Mean nearest-neighbour distance, minimum optical phonon frequency and maximum zone-centre phonon frequency without LO shift of crystals of space group Immm that contain oxygen

The table lists the mean nearest-neighbour distance, minimum optical phonon frequency and maximum zone-centre phonon frequency without LO shift of 11 crystals of space group Immm that contain oxygen. All values were calculated with PBE in VASP.

| crystal | mean nearest-neighbour distance (Å) | min. optical phonon at Γ (cm⁻¹) | max. phonon at Γ, no LO shift (cm⁻¹) |
|---|---|---|---|
| PdPb2O3 | 2.2126 | -173.29 | 550.1 |
| Ag2PdO2 | 2.1500 | 30.58 | 449.6 |
| Hf2GeO6 | 2.1377 | -286.50 | 658.3 |
| Mg2ZnO3 | 2.1221 | 145.45 | 476.2 |
| Mg4CdO5 | 2.1195 | 98.71 | 594.1 |
| ZrHf3O8 | 2.0962 | 69.33 | 770.0 |
| TiSn3O8 | 2.0244 | 98.91 | 717.4 |
| Zr3GeO8 | 2.0032 | 57.94 | 763.7 |
| TiGe3O8 | 1.9108 | 91.94 | 795.0 |
| Si3SnO8 | 1.8133 | -125.21 | 887.3 |
| TiSi3O8 | 1.7975 | 105.39 | 892.3 |

The maximum zone-centre phonon frequency without LO shift ranges from 449.6 cm⁻¹ for Ag2PdO2 to 892.3 cm⁻¹ for TiSi3O8. Crystals with a larger mean nearest-neighbour distance mostly have a lower maximum zone-centre phonon frequency without LO shift. PdPb2O3 and Ag2PdO2 go against this tendency. The mean nearest-neighbour distance of PdPb2O3 is larger, at 2.2126 Å against 2.1500 Å. Yet its maximum zone-centre phonon frequency without LO shift is higher, at 550.1 cm⁻¹ against 449.6 cm⁻¹. The mean maximum zone-centre phonon frequency without LO shift is 801.6 cm⁻¹ for the 3 crystals that contain titanium. It is 643.7 cm⁻¹ for all other crystals. In the table, a negative phonon frequency stands for an imaginary frequency. An imaginary frequency means that the structure is not stable in this form.